Summary of maximum atomic spin moment, gap between filled and empty levels, change in volume per atom and distance to the site's neighbours across phosphorus-doped crystals that contain oxygen

For 10 phosphorus-doped crystals that contain oxygen, the table lists maximum atomic spin moment, gap between filled and empty levels, change in volume per atom and distance to the site's neighbours. These are calculated values, obtained with PBEsol in the unnamed plane-wave code.

```
crystal     crystal structure                     defect  max. spin moment of an atom (μB)  gap between filled and empty levels (eV)  change in volume (%)  mean distance to neighbours (Å)
CaSnO3                    R-3  P-doped, cell of 40 atoms                             0.456                                     0.588                 3.045                           2.5645
NbInO4                   P2/c  P-doped, cell of 24 atoms                             0.392                                     0.463                 6.425                           2.4089
SrZrO3                   Pnma  P-doped, cell of 40 atoms                             0.442                                     0.407                 3.156                           2.4532
MoBi6O12                  R-3  P-doped, cell of 38 atoms                             0.409                                     0.396                 3.937                           2.5814
TiBi2O5                Cmc2_1  P-doped, cell of 32 atoms                             0.391                                     0.357                 3.669                           2.3319
YVO4                   I4_1/a  P-doped, cell of 24 atoms                             0.312                                     0.269                 5.277                           2.1589
MoO3                   P2_1/c  P-doped, cell of 32 atoms                             0.379                                     0.129                -1.054                           1.5514
ZnCr2Se2O2                 Cm  P-doped, cell of 28 atoms                             2.449                                     0.000                -1.264                           2.3479
HfTiO4                 P2_1/m  P-doped, cell of 48 atoms                             0.126                                     0.000                 3.684                           1.6910
Ca2Ta2O7                Fd-3m  P-doped, cell of 44 atoms                             0.381                                     0.000                 3.027                           2.3640
```

The table suggests that the distance to the site's neighbours tends to be larger in crystals whose maximum atomic spin moment is larger, at least as a rule. There are exceptions, such as P-doped ZnCr2Se2O2 compared with P-doped MoBi6O12. The maximum atomic spin moment is larger for P-doped ZnCr2Se2O2, at 2.449 μB rather than 0.409 μB, and yet the distance to the site's neighbours is smaller, at 2.3479 Å rather than 2.5814 Å. Compare P-doped MoO3 and P-doped Ca2Ta2O7: nearly equal in maximum atomic spin moment (0.379 μB, 0.381 μB), yet clearly apart in distance to the site's neighbours (1.5514 Å, 2.3640 Å).